The following table gathers the change in volume per atom, gap between filled and empty levels, distance to the site's neighbours and substitution energy of 11 tin-doped crystals that contain sulfur. All values come from calculations with PBEsol, carried out in the unnamed plane-wave code.

```
crystal     crystal structure                      defect  change in volume (%)  gap between filled and empty levels (eV)  mean distance to neighbours (Å)  substitution energy (eV)
ZnS               zinc blende  Sn-doped, cell of 32 atoms                 3.552                                     1.072                            2.701                      2.20
AlCu2BS4                  I-4  Sn-doped, cell of 32 atoms                 2.761                                     0.000                            2.542                      2.92
AlAgS2                   P3m1  Sn-doped, cell of 36 atoms                 2.417                                     0.000                            2.631                      2.34
Cu2SiS3                    Cc  Sn-doped, cell of 36 atoms                 2.349                                     0.652                            2.439                      0.94
Ga2Ag2TeS3                 C2  Sn-doped, cell of 32 atoms                 2.231                                     0.000                            2.645                      1.35
Ga2SeS2                I4_1md  Sn-doped, cell of 30 atoms                 1.804                                     0.145                            2.621                      1.61
SiS2                    I-42d  Sn-doped, cell of 48 atoms                 1.727                                     2.624                            2.408                      1.05
Ag2GeS3                Cmc2_1  Sn-doped, cell of 36 atoms                 1.496                                     0.315                            2.430                      0.02
FeAsS                  P2_1/c  Sn-doped, cell of 36 atoms                 1.488                                     0.000                            2.490                      1.16
CdS                  wurtzite  Sn-doped, cell of 48 atoms                 1.227                                     0.552                            2.728                      1.18
Pb2SeS                 P4/mmm  Sn-doped, cell of 32 atoms                -0.203                                     0.000                            2.969                      0.19
```

On the whole, crystals with a larger change in volume per atom also tend to have a higher substitution energy, although the trend is not without exceptions. The tendency does not hold for Sn-doped Cu2SiS3 and Sn-doped CdS. With a larger change in volume per atom (2.349 % against 1.227 %), Sn-doped Cu2SiS3 still has a lower substitution energy (0.94 eV against 1.18 eV). In the table, Sn-doped ZnS has the largest change in volume per atom and Sn-doped Pb2SeS the smallest, with values of 3.552 % and -0.203 % respectively.